Density of states near the Fermi level, distance to the site's neighbours and change in volume per atom of point defects in crystals that contain nitrogen

The table below lists the density of states near the Fermi level, distance to the site's neighbours and change in volume per atom of 10 point defects in crystals that contain nitrogen, all of which I calculated with PBE in CP2K 2026.2.

```
crystal    crystal structure                                         defect  DOS within 0.4 eV of the Fermi level (states/eV per atom)  mean distance to neighbours (Å)  change in volume (%)
TaNb3N4                 Fmm2                                        8.33% B                                                        0.3                             2.25                  1.17
HfAlN                 Pmn2_1                                          25% C                                                        0.2                             2.02                  0.04
Zr2HfN3                P-3m1                                        16.7% F                                                        0.4                             2.62                  4.66
TiMo3N4                P-6m2                                          25% S                                                        0.4                             2.45                 10.53
Hf4Nb2CN5              P-3m1                                          20% O                                                        0.3                             2.30                  0.43
TaNb4N5                 Amm2                                          10% F                                                        0.2                             2.37                  2.43
Zr2N                P4_2/mnm                     Sn-doped, cell of 24 atoms                                                        0.5                             2.56                  0.91
Hf3Ti2N5                Immm                                          20% C                                                        0.3                             2.19                  1.34
ZrN                     Immm  25% Hf, +3% biaxial strain in the (110) plane                                                        0.3                             2.30                 -0.73
Zr7HfN8               I4/mmm                                       7.14% Sn                                                        0.3                             2.39                  1.98
```

No crystal here exceeds the distance to the site's neighbours of Zr2HfN3 with 16.7% F, which is 2.62 Å, and none falls below that of HfAlN with 25% C, which is 2.02 Å. On the whole, the density of states near the Fermi level is higher where the distance to the site's neighbours is larger. The tendency does not hold for TaNb4N5 with 10% F and Hf3Ti2N5 with 20% C: with 2.37 Å the distance to the site's neighbours of TaNb4N5 with 10% F is larger than the 2.19 Å of Hf3Ti2N5 with 20% C, while the density of states near the Fermi level of TaNb4N5 with 10% F, 0.2 states/eV per atom, is lower than that of Hf3Ti2N5 with 20% C, 0.3 states/eV per atom. Among the crystals that contain zirconium, 4 in all, the distance to the site's neighbours averages 2.47 Å. The remaining crystals average 2.26 Å.